The following table covers 7 point defects in crystals that contain molybdenum. The change in volume per atom and maximum gap near the Fermi level given there were calculated in VASP with PBE+D3(BJ).

```
crystal     crystal structure                      defect  change in volume (%)  max. gap near the Fermi level (eV)
WMoTeSe3                 P3m1   P-doped, cell of 36 atoms                 -1.17                                 0.3
MoSeS                      Cm   P-doped, cell of 24 atoms                 -1.14                                 0.4
MoS2                 P6_3/mmc   P-doped, cell of 24 atoms                 -1.10                                 0.5
W3MoTe8                  Pmm2  Bi-doped, cell of 24 atoms                 -0.40                                 0.5
MoSe2                P6_3/mmc  Br-doped, cell of 24 atoms                 -0.16                                 0.5
W3MoTe2Se6               Pmm2   I-doped, cell of 24 atoms                 -0.43                                 0.6
Mo2TeSe3                 P3m1   W-doped, cell of 24 atoms                  0.13                                 0.6
```

The maximum gap near the Fermi level and the change in volume per atom tend to rise together: crystals with a larger maximum gap near the Fermi level mostly show a larger change in volume per atom. This does not hold for I-doped W3MoTe2Se6 and Br-doped MoSe2. The maximum gap near the Fermi level of I-doped W3MoTe2Se6 is larger, at 0.6 eV against 0.5 eV, but its change in volume per atom is smaller, at -0.43 % against -0.16 %. The largest change in volume per atom belongs to W-doped Mo2TeSe3 (0.13 %), and the smallest change in volume per atom to P-doped WMoTeSe3 (-1.17 %).